## Table of Debye temperature, maximum zone-centre phonon frequency without LO shift and Young's modulus for crystals of space group P1

For 12 crystals of space group P1, I calculated the Debye temperature, maximum zone-centre phonon frequency without LO shift and Young's modulus with SevenNet-l3i5 in SevenNet, and the results are in the table below. Only the mean atomic mass is not a result of the calculations, since it follows from the formula.

| crystal | elastic Debye temperature (K) | mean atomic mass (u) | max. phonon at Γ, no LO shift (cm⁻¹) | Young's modulus (GPa) |
|---|---|---|---|---|
| Si4GeSnN8 | 716.34 | 29.7 | 950.76 | 266 |
| Mg4Zr2SiGeN8 | 534.67 | 30.8 | 774.06 | 147 |
| Zr3HfO8 | 512.59 | 48.3 | 721.39 | 216 |
| Mg4Hf2SiGeN8 | 476.12 | 41.7 | 784.05 | 158 |
| ZrHf3O8 | 465.39 | 62.9 | 732.80 | 233 |
| Hf4SO7 | 365.14 | 71.5 | 686.85 | 161 |
| Al2GaInSbP3 | 336.99 | 56.6 | 400.59 | 85 |
| ZrGe2S2O4 | 302.52 | 40.5 | 787.68 | 53 |
| Al2GaInSbN3 | 290.25 | 50.3 | 691.90 | 66 |
| TiGe2S2O4 | 285.03 | 35.7 | 837.57 | 41 |
| Zn2CdSnO4 | 270.61 | 53.2 | 472.99 | 64 |
| Ga2In2SbN3 | 190.30 | 66.6 | 549.47 | 36 |

The highest Debye temperature belongs to Si4GeSnN8 (716.34 K), while Ga2In2SbN3 has the lowest (190.30 K). Broadly speaking, a crystal with a higher Debye temperature also has a higher Young's modulus, but the pattern is not strict. Compare Mg4Zr2SiGeN8 with ZrHf3O8. The Debye temperature of Mg4Zr2SiGeN8 is higher (534.67 K against 465.39 K), and still its Young's modulus of 147 GPa is lower than that of ZrHf3O8, which is 233 GPa. The 3 crystals that contain silicon have a mean Debye temperature of 575.71 K, and the others one of 335.42 K.